Mean nearest-neighbour distance, density of states near the Fermi level and work function computed for films that contain lithium

The table lists mean nearest-neighbour distance, density of states near the Fermi level and work function for 10 films that contain lithium, calculated with LDA in SIESTA.

```
crystal          crystal structure                     film  mean nearest-neighbour distance (Å)  DOS within 0.2 eV of the Fermi level (states/eV per atom)  work function (eV)
LiZn(001)                    Fd-3m                    7.4 Å                                2.538                                                      0.470                2.93
LiAl3(100)                       –  10 Å, Al at the surface                                2.784                                                      0.391                3.89
LiCdFe2As2(100)                  –   8 Å, Cd at the surface                                2.432                                                      0.697                4.54
Li2RuSb2(010)                 Cmcm                    7.0 Å                                2.708                                                      0.398                3.96
Li5Mg6Al9(100)                   –  10 Å, Mg at the surface                                2.785                                                      0.409                3.38
Li2InPt3(11-20)                  –   8 Å, In at the surface                                2.627                                                      0.529                4.32
Li5Al9Pb6(100)                   –  10 Å, Pb at the surface                                2.753                                                      0.396                3.89
Li2InPd(110)                 F-43m                    4.5 Å                                2.619                                                      0.353                3.57
LiPt(11-20)                      –   8 Å, Li at the surface                                2.588                                                      0.525                3.73
LiFe2AgAs2(100)                  –   8 Å, Ag at the surface                                2.411                                                      0.770                4.80
```

A larger mean nearest-neighbour distance tends to go with a lower density of states near the Fermi level, with some exceptions. Compared with Li2InPd(110), Li5Mg6Al9(100) has the larger mean nearest-neighbour distance (2.785 Å against 2.619 Å), yet its density of states near the Fermi level of 0.409 states/eV per atom is higher than the 0.353 states/eV per atom of Li2InPd(110). The tendency fails for Li2InPt3(11-20) and LiZn(001) too: although the mean nearest-neighbour distance of Li2InPt3(11-20) (2.627 Å) is larger than that of LiZn(001) (2.538 Å), its density of states near the Fermi level (0.529 states/eV per atom) is higher than that of LiZn(001) (0.470 states/eV per atom).